For this exercise, 9 crystals that contain molybdenum were calculated with r2SCAN in the unnamed code, and the table gives their density of states near the Fermi level, volume per atom and formation energy.

```
crystal,structure,DOS within 0.2 eV of the Fermi level (states/eV per atom),volume per atom (Å³),formation energy (eV/atom)
Ti3MoN4,P-6m2,0.596,9.74,-1.4048
Mo2O3,R-3c,0.141,10.46,-1.8736
Ta3MoC4,Pmmm,0.384,10.94,-0.5297
TiCo4Mo,F-43m,1.661,11.78,0.0657
AlRu2Mo,Heusler,0.910,14.05,-0.3560
Ti2RuMo,Heusler,0.937,14.98,-0.4107
Al5Mo3,P4/mmm,0.610,15.08,-0.1566
Pt2WMo5,P-4m2,0.888,15.51,-0.0908
TiNb2Mo3,P4/mmm,1.090,16.36,-0.0891
```

- If we order the crystals by formation energy, the density of states near the Fermi level mostly increases along the list as well.
- Check Al5Mo3 and Ti2RuMo for yourself. Al5Mo3 has the higher formation energy (-0.1566 eV/atom, against -0.4107 eV/atom for Ti2RuMo), yet its density of states near the Fermi level (0.610 states/eV per atom) is lower than that of Ti2RuMo (0.937 states/eV per atom).
- The highest formation energy in the table is that of TiCo4Mo, at 0.0657 eV/atom. At the other end stands Mo2O3, with -1.8736 eV/atom.